### Calculated net spin moment per atom and minimum optical phonon frequency of crystals of two elements

The table below lists the net spin moment per atom and minimum optical phonon frequency of 10 crystals of two elements, which I calculated with PBEsol in VASP 6.6.1.

```
crystal              net moment per atom (μB)  min. optical phonon at Γ (cm⁻¹)
Fe2Pd (P-3m1)                            1.93                            -82.3
NiPd (C2/m)                              0.52                            106.5
FeNi2 (Pmmm)                             1.27                            108.2
NiRh2 (P-3m1)                            0.18                            117.3
CrPt3 (Cu3Au type)                       0.66                            124.4
FeSb (NiAs type)                         0.57                            145.9
CoCu2 (I4/mmm)                           0.52                            154.6
Ti3Sn (Fm-3m)                            0.38                            160.5
Mn3Ge (Cu3Au type)                       1.25                            183.2
ScFe2 (cubic Laves)                      0.83                            194.7
```

I find the highest minimum optical phonon frequency for ScFe2, at 194.7 cm⁻¹, and the lowest for Fe2Pd, at -82.3 cm⁻¹. If there is a connection between net spin moment per atom and minimum optical phonon frequency in these crystals, the table does not show it clearly.

If you see a negative value among these phonon frequencies, read it as imaginary. Such a mode shows that the crystal is not stable in this form.